### Calculated Debye temperature and mean nearest-neighbour distance: crystals that contain indium

Calculated Debye temperature and mean nearest-neighbour distance of 6 crystals that contain indium are given below. Method: LDA. Program: GPAW 26.7.0.

```
crystal,structure,elastic Debye temperature (K),mean nearest-neighbour distance (Å)
InB3P4,I-42m,676,2.03
InBP2,P-4m2,458,2.15
TiIn3N4,Pm-3m,499,2.26
Al2InAs2P,I-4m2,349,2.44
In4SbP3,I-42m,269,2.55
In2AsP,P-4m2,270,2.55
```

- The table shows a tendency toward a lower Debye temperature in crystals with a larger mean nearest-neighbour distance.
- Compare TiIn3N4 and InBP2: mean nearest-neighbour distance 2.26 Å against 2.15 Å, Debye temperature 499 K against 458 K. Here the larger mean nearest-neighbour distance comes with a Debye temperature that is higher.
- The highest Debye temperature belongs to InB3P4, at 676 K. The lowest belongs to In4SbP3, at 269 K.